The table lists 12 crystals of space group Cmcm with their density of states near the Fermi level, maximum zone-centre phonon frequency without LO shift, Fermi velocity and minimum optical phonon frequency. All values were calculated with PBEsol in the unnamed plane-wave code.

| crystal | DOS within 0.2 eV of the Fermi level (states/eV per atom) | max. phonon at Γ, no LO shift (cm⁻¹) | mean Fermi velocity (×10⁵ m/s) | min. optical phonon at Γ (cm⁻¹) |
|---|---|---|---|---|
| CoRu | 1.263 | 342.0 | 2.6 | 145 |
| LaSi | 0.844 | 331.8 | 3.3 | 110 |
| ThAu | 1.039 | 133.5 | 3.3 | 58 |
| ThAl | 1.010 | 350.1 | 3.5 | 80 |
| LaAu | 0.713 | 123.0 | 4.3 | 60 |
| VC | 0.511 | 612.0 | 4.6 | -402 |
| LuSi | 0.456 | 371.9 | 5.1 | 110 |
| MoB | 0.440 | 702.2 | 5.9 | 207 |
| AlNi | 0.418 | 409.2 | 6.1 | 65 |
| NiP | 0.415 | 310.8 | 6.6 | 82 |
| TaB | 0.205 | 610.1 | 6.7 | 169 |
| AlSb | 0.336 | 253.4 | 8.4 | 65 |

At the top of the range lies CoRu, with a density of states near the Fermi level of 1.263 states/eV per atom. At the bottom lies TaB, with 0.205 states/eV per atom. An inverse trend is visible. Crystals with a higher density of states near the Fermi level mostly show a lower Fermi velocity. ThAl is an exception. Its density of states near the Fermi level is higher than that of LaSi (1.010 states/eV per atom against 0.844 states/eV per atom). Yet its Fermi velocity, 3.5 ×10⁵ m/s, is higher than that of LaSi, 3.3 ×10⁵ m/s. Negative values in this phonon table should be read as imaginary frequencies. Where such a frequency appears, the structure is not stable in the form given.